## Crystals of space group R-3m: mean nearest-neighbour distance and band gap

Below you'll find mean nearest-neighbour distance and band gap for 9 crystals of space group R-3m. These are calculated values. I used SIESTA with optB88-vdW.

| crystal | mean nearest-neighbour distance (Å) | band gap (eV) |
|---|---|---|
| In2Se3 | 2.77 | 0.000 |
| MnCl2 | 2.55 | 1.604 |
| Nb2Mo3 | 2.76 | 0.000 |
| MnBi2Te4 | 3.03 | 0.658 |
| LiBiS2 | 2.77 | 1.370 |
| Bi4Te5Se | 3.13 | 0.268 |
| ZnCl2 | 2.49 | 4.219 |
| RbLaS2 | 3.04 | 2.489 |
| NaTiS2 | 2.58 | 0.000 |

For mean nearest-neighbour distance, Bi4Te5Se is at the top with 3.13 Å. ZnCl2 is at the bottom with 2.49 Å. I see no clear link between band gap and mean nearest-neighbour distance in this table.